**Table of elastic constant C12, Young's modulus and elastic constant C44 for crystals of two elements**

The table lists the elastic constant C12, Young's modulus and elastic constant C44 of 12 crystals of two elements. All values come from calculations with r2SCAN in GPAW 26.7.0.

\begin{tabular}{lrrrr}
\hline
crystal & structure & C12 (GPa) & Young's modulus (GPa) & C44 (GPa) \\
\hline
LiHg & CsCl type & 29.92 & 46.80 & 29.1 \\
Rh2P & antifluorite & 107.20 & 225.72 & 45.1 \\
LaTe & rock salt & 14.49 & 61.97 & 9.6 \\
NbZn3 & Cu3Au type & 95.89 & 199.87 & 97.4 \\
TaSe4 & P4/mcc & 29.42 & 96.42 & 29.3 \\
TiRu & CsCl type & 118.51 & 301.65 & 92.6 \\
NaPb3 & Cu3Au type & 31.12 & 34.02 & 15.3 \\
Au3Pd & Cu3Au type & 149.98 & 71.46 & 35.8 \\
SiGe7 & P-43m & 47.19 & 135.90 & 69.1 \\
MnGa2 & P4/mmm & -5.03 & 144.05 & 53.3 \\
ZnCu & CsCl type & 126.99 & 105.71 & 96.3 \\
BaSe & rock salt & 13.57 & 58.21 & 16.6 \\
\hline
\end{tabular}

Of all entries, TiRu has the highest Young's modulus (301.65 GPa) and NaPb3 the lowest Young's modulus (34.02 GPa). A higher elastic constant C44 generally goes along with a higher Young's modulus in this table, although the trend is not strict. Compared with Rh2P, ZnCu has a higher elastic constant C44 (96.3 GPa against 45.1 GPa) and still a Young's modulus that is lower (105.71 GPa against 225.72 GPa). The tendency fails for LiHg and LaTe too. Here LiHg has the higher elastic constant C44, 29.1 GPa against 9.6 GPa, but its Young's modulus (46.80 GPa) is lower than that of LaTe (61.97 GPa).